Maximum shift of a host atom, outward shift of the neighbours and density of states near the Fermi level of point defects in crystals that contain indium

The table lists the maximum shift of a host atom, outward shift of the neighbours and density of states near the Fermi level of 11 point defects in crystals that contain indium, calculated with r2SCAN in VASP 6.6.1.

```
crystal    crystal structure                                           defect  max. shift of a host atom (Å)  mean outward shift of neighbours (Å)  DOS within 0.4 eV of the Fermi level (states/eV per atom)
InBP2                    R3m  B-on-P antisite (4-fold site), cell of 28 atoms                            0.3                                 -0.15                                                       0.15
AlInSbN                  R3m                     In vacancy, cell of 27 atoms                            0.5                                  0.54                                                       0.18
AlInB2P4                 R3m                     Al vacancy, cell of 31 atoms                            0.3                                 -0.22                                                       0.20
TaNbIn2N4              P-6m2                     In vacancy, cell of 31 atoms                            0.1                                  0.13                                                       0.28
KGa2In2               I4/mmm              Ga-on-In antisite, cell of 25 atoms                            0.1                                 -0.12                                                       0.30
Ga2InAu2            P6_3/mmc              Ga-on-In antisite, cell of 30 atoms                            0.1                                 -0.10                                                       0.31
InP                rock salt               In-on-P antisite, cell of 32 atoms                            0.2                                  0.19                                                       0.33
GaInTe2                 R-3m                     Ga vacancy, cell of 27 atoms                            0.1                                  0.01                                                       0.36
In2TeSe                 R-3m              Se-on-Te antisite, cell of 28 atoms                            0.1                                 -0.10                                                       0.46
Cr6InSi                 Pm-3                     In vacancy, cell of 31 atoms                            0.2                                 -0.15                                                       0.76
Nb12Al3In               Pmmm       Al vacancy (site 2 of 2), cell of 31 atoms                            0.0                                  0.01                                                       1.16
```

Crystals with a larger maximum shift of a host atom tend to have a lower density of states near the Fermi level. The In vacancy in Cr6InSi and the In vacancy in TaNbIn2N4 run against this tendency. The In vacancy in Cr6InSi has the larger maximum shift of a host atom of the two (0.2 Å against 0.1 Å), yet its density of states near the Fermi level is higher (0.76 states/eV per atom against 0.28 states/eV per atom). The Al vacancy in Nb12Al3In shows the highest density of states near the Fermi level, 1.16 states/eV per atom. At the other end, the B-on-P antisite in InBP2 has the lowest density of states near the Fermi level, 0.15 states/eV per atom.